The band gaps of 8 crystals of space group Imm2 that contain antimony are listed below. They were computed with GPAW 26.7.0, using GLLB-SC. The geometry of each crystal was relaxed beforehand, using PBEsol. The mean atomic mass in the table was not calculated. It is taken from the formula.

```
crystal    mean atomic mass (u)  band gap (eV)
Al2InSb3                   89.0            1.7
AlGa2SbP2                  58.4            1.4
Al2GaSb3                   81.5            1.3
AlGa2Sb3                   88.6            1.0
Ga3SbAsP                   72.8            0.7
Ga3SbAs2                   80.1            0.4
Ga5SbAs4                   77.0            0.4
In2BSbAs2                  85.3            0.3
```

No clear link between the band gap and the mean atomic mass can be seen here.